## A computational survey of mean nearest-neighbour distance, elastic constant C11 and elastic constant C44 in crystals that contain carbon

The mean nearest-neighbour distance, elastic constant C11 and elastic constant C44 of 14 crystals that contain carbon were determined by PET-OMAD-S calculations in UPET 0.3.1 and are presented below.

```
crystal    structure  mean nearest-neighbour distance (Å)  C11 (GPa)  C44 (GPa)
HfWC            P3m1                                 2.17      397.6         87
ZrTa2C3       I4/mmm                                 2.22      471.2        115
Al2CS           R-3m                                 2.21      360.1         84
Y3AlC          Pm-3m                                 2.62      180.7         62
TaSi3Ge3C       P3m1                                 2.22      170.1         36
LiAlC       P6_3/mmc                                 2.18      265.6         41
Si3GeC2        I-4m2                                 1.99      221.9        104
Ta3NbC4       P4/mmm                                 2.21      490.1        105
Si4SnC5        I-4m2                                 1.92      430.6        177
GeSn2Pb4C      P-4m2                                 2.65       51.6         18
Sc2GaC2       I4/mmm                                 2.04      253.9         76
NbV5C3          P31m                                 2.01      407.9         58
TaAlSiC          R3m                                 2.24      278.1         77
Hf2Ta2CN3      P-6m2                                 2.22      447.2        187
```

Crystals with a higher elastic constant C44 tend to have a higher elastic constant C11. One departure from the trend concerns Si3GeC2 and NbV5C3: the elastic constant C44 of Si3GeC2 is higher (104 GPa versus 58 GPa), yet its elastic constant C11 (221.9 GPa) is lower than that of NbV5C3 (407.9 GPa). The mean elastic constant C11 is 147.9 GPa for the 3 crystals that contain germanium and 362.1 GPa for all others. The highest elastic constant C11 in the table, 490.1 GPa, belongs to Ta3NbC4, and the lowest, 51.6 GPa, to GeSn2Pb4C. The elastic constant C44 of Si3GeC2 (104 GPa) is close to that of Ta3NbC4 (105 GPa), whereas their elastic constant C11 values, 221.9 GPa and 490.1 GPa, are distinctly different.

It should be borne in mind that such calculations do not indicate whether every crystal listed can be made. Some are known only on paper.